### Gallium-doped crystals: change in volume per atom, distance to the site's neighbours and maximum gap near the Fermi level

This table lists the change in volume per atom, distance to the site's neighbours and maximum gap near the Fermi level of 10 gallium-doped crystals. All values were calculated with PBE in VASP 6.6.1.

| crystal | crystal structure | defect | change in volume (%) | mean distance to neighbours (Å) | max. gap near the Fermi level (eV) |
|---|---|---|---|---|---|
| SiO2 | C2/c | Ga-doped, cell of 36 atoms | 3.28 | 1.826 | 5.140 |
| GeO2 | C2 | Ga-doped, cell of 24 atoms | 2.75 | 1.838 | 3.326 |
| Si3N4 | Fd-3m | Ga-doped, cell of 28 atoms | 2.33 | 1.912 | 3.386 |
| Mg2ZnO3 | P-6m2 | Ga-doped, cell of 36 atoms | 0.87 | 2.000 | 1.669 |
| SiGe3O8 | Pmmm | Ga-doped, cell of 36 atoms | 0.79 | 1.944 | 1.997 |
| SiC | R3m | Ga-doped, −1% biaxial strain in the (111) plane, cell of 32 atoms | 0.60 | 1.996 | 1.306 |
| MgZnO2 | R3m | Ga-doped, +3% biaxial strain in the (0001) plane, cell of 28 atoms | 0.47 | 1.929 | 1.471 |
| Al4AsP3 | R3m | Ga-doped, cell of 32 atoms | 0.03 | 2.403 | 1.374 |
| Sr2TiSnO6 | I4/m | Ga-doped, cell of 40 atoms | -1.07 | 2.030 | 2.808 |
| Si2SnC3 | P3m1 | Ga-doped, cell of 24 atoms | -2.72 | 2.017 | 0.679 |

- The distance to the site's neighbours and the change in volume per atom mostly move in opposite directions: a larger distance to the site's neighbours usually comes with a smaller change in volume per atom.
- Compare Ga-doped Mg2ZnO3 with Ga-doped MgZnO2. Although Ga-doped Mg2ZnO3 has the larger distance to the site's neighbours (2.000 Å, against 1.929 Å), its change in volume per atom of 0.87 % is larger than the 0.47 % of Ga-doped MgZnO2.
- Likewise, the distance to the site's neighbours of Ga-doped Al4AsP3 (2.403 Å) is larger than the distance to the site's neighbours of Ga-doped Si2SnC3 (2.017 Å), whereas the change in volume per atom of Ga-doped Al4AsP3 (0.03 %) is larger than that of Ga-doped Si2SnC3 (-2.72 %).
- Compare Ga-doped SiC and Ga-doped Si2SnC3. Their distances to the site's neighbours, 1.996 Å and 2.017 Å, are close, while their changes in volume per atom are not: 0.60 % for Ga-doped SiC, -2.72 % for Ga-doped Si2SnC3.